Shear modulus and elastic constant C13 of crystals that contain gallium

The table lists the shear modulus and elastic constant C13 of 13 crystals that contain gallium. All values were calculated with PET-MAD-S 1.6 in UPET 0.3.1.

```
crystal             shear modulus (GPa)  C13 (GPa)
Sc2GaN3 (P4/mmm)                  152.1      124.2
Ga2InHg3C3 (P-62m)                 34.6       31.1
Y2Sc5GaN8 (P4/mmm)                136.3       97.2
Li2MgGa (P6_3/mmc)                 14.0        3.2
CaScGaN2 (R3m)                     80.4       41.6
YGaN2 (R-3m)                       60.1       94.2
AlGa4As4N (R3m)                    23.7       36.9
Ga2CuPS2 (I-4m2)                   37.9       60.2
GaIn2Sb3 (P3m1)                    23.3       24.5
GaIn4Sb2As3 (R3m)                  24.0       29.7
GaBAsP (P3m1)                      68.5       47.7
Al2GaB2P5 (R3m)                    67.4       47.7
AlGa3P4 (P-4m2)                    48.9       56.8
```

Crystals with a higher elastic constant C13 mostly have a higher shear modulus as well. This is a tendency, not a strict rule. Ga2CuPS2 and CaScGaN2 do not fit the tendency. Ga2CuPS2 has a higher elastic constant C13 (60.2 GPa, against 41.6 GPa for CaScGaN2). Its shear modulus is lower all the same (37.9 GPa, against 80.4 GPa). The mean shear modulus is 122.9 GPa for the 3 crystals that contain scandium. It is 40.2 GPa for the others. The calculations treat all these crystals alike. They do not reveal whether each can be made. Some exist only on paper.